**Table of work function and density of states near the Fermi level: films with (110) faces**

Here we compare 16 films with (110) faces by their work function and density of states near the Fermi level. The values are not measured but calculated, with PBEsol in PySCF.

| crystal | crystal structure | film | work function (eV) | DOS within 0.2 eV of the Fermi level (states/eV per atom) |
|---|---|---|---|---|
| AlIr(110) | – | 11 Å, Al at the surface | 5.25 | 0.320 |
| TaC(110) | – | 9 Å, Ta at the surface | 4.20 | 0.355 |
| ZnCuAgPt(110) | – | 9 Å, Ag at the surface | 4.99 | 0.361 |
| HfTa2C3(110) | – | 9 Å, Hf at the surface | 3.42 | 0.365 |
| Zn2Cu2AgAuPt2(110) | – | 9 Å, Au at the surface | 5.10 | 0.380 |
| InAgAu(110) | half-Heusler | 11.3 Å | 4.45 | 0.394 |
| AuSn(110) | – | 15 Å, Au at the surface | 4.32 | 0.411 |
| WMoSi4(110) | Imma | 7.8 Å | 4.94 | 0.424 |
| Si(110) | I4_1/amd | 11.8 Å | 4.80 | 0.426 |
| AgAu2Sn3(110) | – | 15 Å, Ag at the surface | 4.19 | 0.445 |
| Ta3Nb2C5(110) | – | 8 Å, Nb at the surface | 4.03 | 0.491 |
| Al3Pt2Ir5(110) | – | 11 Å, Pt at the surface | 5.89 | 0.553 |
| ZrTaSi4(110) | – | 7 Å, Ta at the surface | 4.05 | 0.558 |
| W(110) | bcc | 15.6 Å | 5.00 | 0.599 |
| Cu2TeSe(110) | – | 8 Å, Te at the surface | 4.93 | 1.028 |
| Ta(110) | – | 14 Å, Ta at the surface | 5.08 | 1.270 |

Ordering the crystals by density of states near the Fermi level does not bring any evident order to their work function.